For 6 crystals of two elements, the table shows the band gap, reflectance at 589 nm and extinction coefficient at 589 nm. These were obtained from r2SCAN calculations in VASP 6.6.1. The structures used here come from an earlier relaxation with r2SCAN+rVV10.

```
crystal   structure  band gap (eV)  reflectance at 589 nm (%)  extinction coefficient at 589 nm
GeH4     P2_12_12_1           6.45                        6.7                              0.00
MoO3         P2_1/m           2.26                       20.4                              0.00
PbO            Pbcm           2.40                       21.8                              0.00
Se2C           Cmce           2.04                       25.3                              0.00
WSe2       P6_3/mmc           1.14                       38.3                              0.48
Se2C       P6_3/mmc           0.00                       41.3                              1.99
```

As a tendency, the band gap is smaller in crystals whose reflectance at 589 nm is higher. This does not hold for every pair. PbO and MoO3 go against this tendency. The reflectance at 589 nm of PbO is higher, 21.8 % against 20.4 %. Yet its band gap is larger, 2.40 eV against 2.26 eV. The reflectance at 589 nm averages 35.0 % over the 3 crystals that contain selenium. Over the rest it averages 16.3 %.